**Maximum shift of a host atom, outward shift of the neighbours and maximum gap near the Fermi level for a set of boron vacancies**

Below are maximum shift of a host atom, outward shift of the neighbours and maximum gap near the Fermi level for 6 boron vacancies. These are calculated values, obtained with GFN1-xTB in tblite 0.8.0.

```
crystal  crystal structure                                              defect  max. shift of a host atom (Å)  mean outward shift of neighbours (Å)  max. gap near the Fermi level (eV)
AlB5As6                 Pm           B vacancy (site 4 of 5), cell of 23 atoms                          0.206                                  -0.1                                0.25
B5SbAs4                R3m           B vacancy (site 3 of 5), cell of 29 atoms                          0.148                                  -0.1                                0.37
B3AsP2               I-4m2  B vacancy (next to 2 As and 2 P), cell of 29 atoms                          0.233                                  -0.2                                1.04
B2PN                   R3m   B vacancy (next to 3 N and 1 P), cell of 27 atoms                          0.397                                   0.2                                1.14
AlB4P5                  Cm           B vacancy (site 3 of 4), cell of 29 atoms                          0.359                                  -0.2                                1.24
B5P4N                   Cm           B vacancy (site 3 of 5), cell of 29 atoms                          0.388                                   0.1                                1.92
```

A larger maximum shift of a host atom tends to go with a larger maximum gap near the Fermi level. This is a tendency, not a strict rule. Compare the B vacancy in AlB5As6 with the B vacancy in B5SbAs4. The maximum shift of a host atom is 0.206 Å for the B vacancy in AlB5As6 and 0.148 Å for the B vacancy in B5SbAs4. The maximum gap near the Fermi level is 0.25 eV for the B vacancy in AlB5As6 and 0.37 eV for the B vacancy in B5SbAs4, so the B vacancy in AlB5As6 has the smaller maximum gap near the Fermi level despite its larger maximum shift of a host atom. The B vacancy in B2PN has the largest maximum shift of a host atom in the table, at 0.397 Å. The B vacancy in B5SbAs4 has the smallest, at 0.148 Å.